This table records the effective electron mass, mean nearest-neighbour distance, band gap and density obtained for 10 crystals that contain zinc. All values were calculated with r2SCAN in VASP 6.6.1.

```
crystal,electron mass (mₑ),mean nearest-neighbour distance (Å),band gap (eV),density (g/cm³)
ZnCl2 (Pna2_1),0.5,2.27,4.7,2.99
ZnS (R3m),0.2,2.33,2.7,4.14
Zn4SeS3 (Pmm2),0.2,2.35,2.4,4.46
Mg2Zn3O5 (Cm),0.3,1.97,2.1,4.56
ZnGeN2 (R-3m),0.4,2.08,1.3,7.24
ZnO (P4_2/mnm),0.2,1.94,1.2,5.44
Zn2Cd3Se5 (R3m),0.1,2.54,1.1,5.44
LaZnPO (P4/nmm),0.3,2.42,0.9,5.76
Mg2ZnCd2HgO6 (Cm),0.2,2.02,0.6,6.26
ZnHg2S3 (P3m1),0.1,2.44,0.4,6.54
```

Crystals with a larger band gap mostly had a lower density. ZnGeN2 and LaZnPO did not follow this tendency. ZnGeN2 had the larger band gap of the two (1.3 eV against 0.9 eV), but its density of 7.24 g/cm³ was higher than the 5.76 g/cm³ of LaZnPO. The largest band gap was found for ZnCl2, at 4.7 eV. The smallest band gap belonged to ZnHg2S3, at 0.4 eV.